Calculated change in volume per atom, distance to the site's neighbours and maximum atomic spin moment of point defects in crystals that contain oxygen

Each of the 7 point defects in crystals that contain oxygen below appears with its change in volume per atom, distance to the site's neighbours and maximum atomic spin moment, computed with r2SCAN in the unnamed plane-wave code.

| crystal | crystal structure | defect | change in volume (%) | mean distance to neighbours (Å) | max. spin moment of an atom (μB) |
|---|---|---|---|---|---|
| Ta2O5 | Pmmn | 25% Al | -3.7 | 1.906 | 1.0 |
| ZrO2 | P2_1/c | Mn-doped, cell of 24 atoms | -2.1 | 2.099 | 2.7 |
| Sr2AlMoO6 | Fm-3m | Nb-doped, cell of 40 atoms | 0.6 | 1.982 | 0.6 |
| Si2N2O | Cmc2_1 | Mn-doped, cell of 40 atoms | 0.9 | 1.824 | 2.5 |
| GeO2 | Pbcn | V-doped, cell of 24 atoms | 0.9 | 1.919 | 0.9 |
| Y2Si2O7 | P2_1/m | Ba-doped, cell of 44 atoms | 2.8 | 2.749 | 0.3 |
| SrZrO3 | Pnma | 8.33% P | 7.8 | 2.550 | 0.5 |

At 7.8 %, the change in volume per atom of SrZrO3 with 8.33% P is the largest in the table, while Ta2O5 with 25% Al has the smallest, -3.7 %. Crystals with a larger change in volume per atom mostly have a smaller maximum atomic spin moment. This does not hold for Mn-doped Si2N2O and Nb-doped Sr2AlMoO6. The change in volume per atom of Mn-doped Si2N2O is larger (0.9 % against 0.6 %), while its maximum atomic spin moment is larger (2.5 μB against 0.6 μB).